# Project table of crystals that contain oxygen with band gaps

For this entry we calculated the band gaps of 14 crystals that contain oxygen, using rSCAN as implemented in Quantum ESPRESSO. Before these calculations, all structures had been relaxed with r2SCAN. We list the mean atomic mass for reference only, since it comes from the formula and not from the calculations.

| crystal | band gap (eV) | mean atomic mass (u) |
|---|---|---|
| CO2 (C222_1) | 7.7 | 15 |
| RbIO3 (R3m) | 3.2 | 52 |
| Cs3AgO (P6_3/mmc) | 1.7 | 105 |
| KNbO3 (Amm2) | 2.5 | 36 |
| SiO2 (P3_121) | 6.5 | 20 |
| LiNbO3 (Amm2) | 3.0 | 30 |
| WMoO6 (P4/mmm) | 0.2 | 47 |
| CaTiO3 (R3m) | 2.9 | 27 |
| TaVO5 (I4mm) | 0.4 | 45 |
| Cs2TaNbO6 (Pmm2) | 2.2 | 64 |
| SiO2 (Ama2) | 6.3 | 20 |
| SiO2 (P3_221) | 6.5 | 20 |
| BaO2 (I4/mmm) | 2.7 | 56 |
| Sr2ZnWO6 (Fm-3m) | 3.0 | 52 |

Crystals with a larger band gap tend to have a lower mean atomic mass, though this is a tendency and not a strict rule. Take BaO2 (band gap 2.7 eV, mean atomic mass 56 u) and TaVO5 (band gap 0.4 eV, mean atomic mass 45 u). The first has the larger band gap, but its mean atomic mass is higher, which goes against the trend. The mean band gap is 6.4 eV among the 3 crystals that contain silicon and 2.7 eV among the rest.